We calculate the mean nearest-neighbour distance, formation energy and density of 11 crystals of space group R3m with PBE, running the unnamed code, and collect the results in this table. We derive the mean atomic mass from the chemical formula, not from the calculations.

| crystal | mean atomic mass (u) | mean nearest-neighbour distance (Å) | formation energy (eV/atom) | density (g/cm³) |
|---|---|---|---|---|
| Tl4CdAs4Se | 130.9 | 2.7240 | -0.013 | 6.8 |
| TaBC2 | 53.9 | 1.7973 | 0.515 | 8.5 |
| Al3Ga2Sb2As3 | 68.9 | 2.5261 | -0.290 | 4.4 |
| HfTi4V2N7 | 40.7 | 2.1142 | -1.464 | 7.0 |
| ZrHfAl4C5 | 39.8 | 2.0925 | -0.442 | 5.5 |
| GaIn6Sb7 | 115.1 | 2.8325 | -0.119 | 5.4 |
| HfTa2Nb2C5 | 78.6 | 2.2456 | -0.720 | 11.4 |
| LuTlTeSe | 146.5 | 3.0398 | -1.149 | 7.8 |
| Si3Sn | 50.7 | 2.4308 | 0.143 | 3.5 |
| Mn2Fe2Co2PdPt | 80.1 | 2.5196 | 0.055 | 9.9 |
| HfSi4C5 | 35.1 | 1.9253 | -0.144 | 5.0 |

LuTlTeSe has the largest mean nearest-neighbour distance in the table, at 3.0398 Å, and TaBC2 has the smallest, at 1.7973 Å. A larger mean nearest-neighbour distance generally goes with a higher mean atomic mass in this table. HfTi4V2N7 and TaBC2 run against this tendency: HfTi4V2N7 has the larger mean nearest-neighbour distance (2.1142 Å against 1.7973 Å), yet its mean atomic mass is lower (40.7 u against 53.9 u).

PBE usually gives volumes slightly larger than measured ones, and so densities slightly too low.